For 16 crystals of space group P-6m2, the maximum zone-centre phonon frequency without LO shift, volume per atom and density were calculated with PBE in the unnamed code, and the results are collected in the following table. It is known that PBE usually overestimates volumes slightly. The densities are correspondingly slightly too low.

```
crystal	max. phonon at Γ, no LO shift (cm⁻¹)	volume per atom (Å³)	density (g/cm³)
Cd2BrCl3	276	31.8	3.573
Na6BiSb	185	30.7	3.165
Ge3Sn	263	26.9	5.190
Hf2Pb2P3Cl3	309	23.1	6.987
Ti2Pb2P3Cl3	363	21.3	5.530
Cu2TeSe	170	19.1	7.263
TaWSi2	416	15.6	11.210
Ti4SiGe	346	15.5	5.228
KCdCO3F	1414	14.6	3.738
CaZnO2	498	14.3	3.988
ScAlBi2O6	770	14.1	6.906
NiRu3	267	13.2	11.383
ZrNbN2	626	11.4	7.746
Nb3CrC2N2	718	10.5	7.556
NbCrC2	661	10.0	7.020
TiMo2N3	590	10.0	7.825
```

The volume per atom and the maximum zone-centre phonon frequency without LO shift are broadly related in the opposite sense, a larger volume per atom usually going with a lower maximum zone-centre phonon frequency without LO shift. Comparison of TaWSi2 with NiRu3 shows a departure from this pattern. The volume per atom of TaWSi2 is larger (15.6 Å³ compared with 13.2 Å³), whereas its maximum zone-centre phonon frequency without LO shift is higher (416 cm⁻¹ compared with 267 cm⁻¹). The highest maximum zone-centre phonon frequency without LO shift in the table is found for KCdCO3F (1414 cm⁻¹), and the lowest maximum zone-centre phonon frequency without LO shift for Cu2TeSe (170 cm⁻¹).